The table below lists band gaps for 8 crystals that contain tellurium, calculated with HSE06 in VASP. The structures used were those relaxed previously with PBEsol, a separate method. The column for mean atomic mass is obtained from the formula of each crystal and not from the calculations.

| crystal | structure | band gap (eV) | mean atomic mass (u) |
|---|---|---|---|
| MgCdTe2 | P-4m2 | 2.34 | 98 |
| Cs2TiAg2Te4 | P4_2/mcm | 1.51 | 116 |
| RhAsTe | P2_13 | 1.04 | 102 |
| SnPb2Te2S | P-3m1 | 0.48 | 137 |
| AlInTe2 | Pnma | 0.16 | 99 |
| GaTe | rock salt | 0.00 | 99 |
| MoTeS | F-43m | 0.00 | 85 |
| CdTe | rock salt | 0.00 | 120 |

The values of the band gap and of the mean atomic mass appear unrelated in this table.